Computed volume per atom, effective electron mass, formation energy and band gap for a set of crystals of space group I-4m2 that contain sulfur

The following table contains calculated volume per atom, effective electron mass, formation energy and band gap for 15 crystals of space group I-4m2 that contain sulfur. All calculations used r2SCAN and were run in VASP.

| crystal | volume per atom (Å³) | electron mass (mₑ) | formation energy (eV/atom) | band gap (eV) |
|---|---|---|---|---|
| Mg5SeS4 | 23.3 | 0.27 | −1.6128 | 3.645 |
| Mg5Se2S3 | 24.0 | 0.25 | −1.5746 | 3.572 |
| Zn2BeSeS2 | 18.7 | 0.21 | −0.9657 | 2.967 |
| MgZn2SeS2 | 21.6 | 0.20 | −1.1485 | 2.595 |
| Zn5SeS4 | 20.2 | 0.18 | −0.9499 | 2.443 |
| Zn5Se2S3 | 20.8 | 0.16 | −0.9206 | 2.245 |
| Zn3TeS2 | 22.3 | 0.17 | −0.7871 | 1.670 |
| Cd5Se2S3 | 26.8 | 0.12 | −0.7740 | 1.245 |
| Cd5TeSe2S2 | 28.6 | 0.11 | −0.7158 | 0.923 |
| Ga2CuPS2 | 19.2 | 0.18 | −0.6359 | 0.782 |
| Sc2GeS4 | 20.6 | 0.49 | −1.5338 | 0.547 |
| Pb5TeSe2S2 | 35.0 | 0.58 | −0.4172 | 0.459 |
| Pb4TeSeS2 | 29.6 | 0.17 | −0.5917 | 0.430 |
| Ga2CuAsS2 | 20.0 | 0.10 | −0.5943 | 0.395 |
| CdPbSeS | 25.1 | 0.25 | −0.6374 | 0.310 |

Across the table, the band gap is largest for Mg5SeS4 (3.645 eV) and smallest for CdPbSeS (0.310 eV). The band gap and the formation energy are inversely correlated in this set: a larger band gap is mostly accompanied by a lower formation energy.

A comparison of Zn5Se2S3 and Sc2GeS4 runs against this tendency. Zn5Se2S3 has the larger band gap of the two (2.245 eV against 0.547 eV), while its formation energy (−0.9206 eV/atom) is higher than that of Sc2GeS4 (−1.5338 eV/atom). A comparison of Pb5TeSe2S2 with CdPbSeS gives a further counter-example. Despite its larger band gap (0.459 eV, against 0.310 eV for CdPbSeS), Pb5TeSe2S2 shows a formation energy of −0.4172 eV/atom, which is higher than the value of −0.6374 eV/atom obtained for CdPbSeS. The mean band gap is 3.271 eV for the 3 crystals that contain magnesium and 1.201 eV for those that do not.